The table lists the shear modulus and minimum optical phonon frequency of 9 crystals that contain germanium. All values were calculated with SevenNet-0 in SevenNet.

| crystal | structure | shear modulus (GPa) | min. optical phonon at Γ (cm⁻¹) |
|---|---|---|---|
| Ge3As4 | P6_3 | 4 | 18.01 |
| MgAg2GeSe2S2 | Fmm2 | 11 | 39.98 |
| Co3PtSiGe | Pm | 34 | 44.79 |
| Li2ZnGe | Cmcm | 18 | 60.35 |
| Si2GeSnO8 | Pmmm | 125 | 75.59 |
| Ni3PtSi3Ge | Pm | 36 | 78.73 |
| Ti2Co2SiGe | Pmn2_1 | 43 | 90.40 |
| ZrGeSn2O8 | Cmm2 | 89 | 109.64 |
| ZrHfSiGeO8 | I-4m2 | 86 | 119.50 |

In most cases, a higher minimum optical phonon frequency goes with a higher shear modulus. The tendency fails for Ti2Co2SiGe and Si2GeSnO8. Of the two, Ti2Co2SiGe has the higher minimum optical phonon frequency, with 90.40 cm⁻¹ against 75.59 cm⁻¹. But the shear modulus of Ti2Co2SiGe is lower: 43 GPa against 125 GPa.